# Calculated electron affinity and ionisation energy of films that contain platinum

The table below lists the electron affinity and ionisation energy of 6 films that contain platinum, all calculated with PBEsol in VASP 6.6.1. Each structure entered these calculations after a prior relaxation with PBE.

| crystal | crystal structure | film | electron affinity (eV) | ionisation energy (eV) |
|---|---|---|---|---|
| K2PtCl6(111) | Fm-3m | 17.3 Å | 4.854 | 6.69 |
| PtTeSe(11-20) | P3m1 | 3.9 Å | 4.223 | 4.73 |
| PtSnSe(001) | P2_13 | 12.7 Å | 4.743 | 5.14 |
| Ti3Pt3SiGe2(100) | I-4m2 | 8.4 Å | 4.271 | 4.36 |
| TiPtSiGe(100) | Pmn2_1 | 3.6 Å | 4.096 | 4.12 |
| PdPtS2(100) | P2/m | 15.3 Å | 5.390 | 5.46 |

At one end of the range stands PdPtS2(100), whose electron affinity of 5.390 eV is the largest in the table, and at the other end TiPtSiGe(100), with 4.096 eV. In general, a larger electron affinity goes along with a higher ionisation energy in this set. The tendency does not hold for every pair. Ti3Pt3SiGe2(100) has the larger electron affinity (4.271 eV against 4.223 eV for PtTeSe(11-20)), yet its ionisation energy of 4.36 eV is lower than that of PtTeSe(11-20), at 4.73 eV.